Listed below are 18 crystals that contain calcium together with their band gaps. These values were obtained from LDA calculations in FLEUR. The calculations were performed on structures that had been relaxed beforehand with PBEsol. The mean atomic mass is included for reference. It is determined by the formula, not by the calculations. Calculated with LDA, band gaps usually come out smaller than in measurement.

```
crystal,mean atomic mass (u),band gap (eV)
BaCaF4 (R-3m),42.23,6.23
BaCaI2F2 (R3m),78.20,3.20
CaZn2O3 (P3m1),36.47,1.19
BaCaCl2F2 (R3m),47.72,5.36
CaGaSnH (P3m1),57.38,0.19
Ca2TiSnO6 (Fm-3m),34.27,3.17
CaCdO2 (P4/mmm),46.12,0.33
CaNi2Si2 (I4/mmm),42.73,0.00
CaCd2P2 (P-3m1),65.37,0.78
CaMn2S3 (P-3m1),41.02,0.00
CaHg (CsCl type),120.33,0.00
Ca2MgHgPd (Imm2),82.29,0.00
CaMgAsI (Pmm2),66.55,0.94
CaHg2Bi2 (P-3m1),171.84,0.00
CaMnBi2 (P4/nmm),128.24,0.00
CaSi (Cmcm),34.08,0.00
CaMgSi (Pnma),30.82,0.00
Ca2SeS (P4/mmm),47.80,1.92
```

From these data, no systematic connection between band gap and mean atomic mass can be identified. A mean band gap of 4.93 eV is obtained for the 3 crystals that contain barium, against 0.57 eV for all others.